We used VASP with PBE to calculate the work function, mean nearest-neighbour distance and surface energy of 6 films with (110) faces, and the table summarizes what came out.

| crystal | crystal structure | film | work function (eV) | mean nearest-neighbour distance (Å) | surface energy (J/m²) |
|---|---|---|---|---|---|
| TaW(110) | CsCl type | 11.5 Å | 4.75 | 2.7659 | 2.8 |
| ZrHfZn2(110) | P4mm | 8.7 Å | 3.81 | 2.7828 | 1.5 |
| CuPd(110) | CsCl type | 12.8 Å | 5.04 | 2.5981 | 1.4 |
| NiPdSi(110) | half-Heusler | 7.8 Å | 4.77 | 2.3524 | 1.3 |
| AlNiCu(110) | half-Heusler | 5.9 Å | 4.43 | 2.3654 | 1.2 |
| AgSe(110) | zinc blende | 8.4 Å | 5.68 | 2.5130 | 0.2 |

As a rule, though not in every case, the crystals with a larger mean nearest-neighbour distance are also those with a higher surface energy. AgSe(110) and NiPdSi(110) run against this tendency. Although the mean nearest-neighbour distance of AgSe(110) is larger, 2.5130 Å as against 2.3524 Å, its surface energy (0.2 J/m²) is lower than that of NiPdSi(110) (1.3 J/m²). A similar mean nearest-neighbour distance, 2.7659 Å for TaW(110) and 2.7828 Å for ZrHfZn2(110), does not mean a similar surface energy here: the values are 2.8 J/m² and 1.5 J/m².